Calculated minimum direct gap, elastic constant C33 and elastic constant C13 of crystals that contain gallium

Calculated minimum direct gap, elastic constant C33 and elastic constant C13 are tabulated for 13 crystals that contain gallium. Calculations were done with PBEsol in VASP 6.6.1.

| crystal | structure | minimum direct gap (eV) | C33 (GPa) | C13 (GPa) |
|---|---|---|---|---|
| AlGaTlP3 | P3m1 | 0.51 | 149.0 | 39.8 |
| Al2GaN3 | I-4m2 | 3.16 | 277.1 | 155.5 |
| Al2GaAs2P | I-4m2 | 1.33 | 113.1 | 56.6 |
| Al2GaP2N | I-4m2 | 0.35 | 126.2 | 83.2 |
| ScAl2GaN4 | I-4 | 3.32 | 228.9 | 152.3 |
| Y2ScGaN4 | R-3m | 1.34 | 361.4 | 97.4 |
| Sc2Ga3InN6 | P-3m1 | 1.68 | 423.9 | 101.0 |
| YGa2InO6 | R3 | 2.64 | 226.9 | 117.7 |
| BaGaSnH | P3m1 | 0.32 | 49.2 | 23.1 |
| Al3Ga2Sb4As | R3m | 0.24 | 110.6 | 29.3 |
| ScGa2InO6 | P-3m1 | 2.33 | 277.9 | 141.9 |
| GaAlAs2 | I-42d | 1.17 | 108.6 | 52.1 |
| LiGaSe2 | I-42d | 2.12 | 52.9 | 34.2 |

Where the minimum direct gap is larger, the elastic constant C13 is usually higher as well. Against this trend, the elastic constant C13 of LiGaSe2 (34.2 GPa) is lower than that of Al2GaP2N (83.2 GPa), even though the minimum direct gap of LiGaSe2 (2.12 eV) is larger than that of Al2GaP2N (0.35 eV).